# Log entry: mean nearest-neighbour distance and density of crystals of space group I4/mcm

This entry collects mean nearest-neighbour distance and density of 8 crystals of space group I4/mcm. We calculated everything with r2SCAN+D3(BJ), using VASP. For the mean atomic mass, the formula is all we need, so it isn't a result of the calculations.

```
crystal  mean atomic mass (u)  mean nearest-neighbour distance (Å)  density (g/cm³)
SrSnO3                     51                                2.156            6.415
KC3                        19                                2.022            1.106
La5Si3                     97                                3.003            5.882
K3ZnH5                     21                                2.119            2.083
Ca5Ge3H                    47                                2.553            3.289
KP3                        33                                2.476            1.202
KN3                        20                                1.729            1.256
ScH4NF4                    14                                1.511            2.329
```

The density of SrSnO3 is highest in the table at 6.415 g/cm³, while that of KC3 is lowest at 1.106 g/cm³. Mean atomic mass and density tend to go up together here: where the mean atomic mass is higher, the density is mostly higher as well.

Compare KP3 with ScH4NF4: mean atomic mass is 33 u and 14 u, density is 1.202 g/cm³ and 2.329 g/cm³. So KP3 has the higher mean atomic mass but the lower density. For KP3, the heavier atoms are outweighed by a larger volume per atom: 45.6 Å³, compared with 9.9 Å³ for ScH4NF4. That is why KP3 is the less dense of the two. Mean density: 1.412 g/cm³ for the 4 crystals that contain potassium, 4.479 g/cm³ for all others.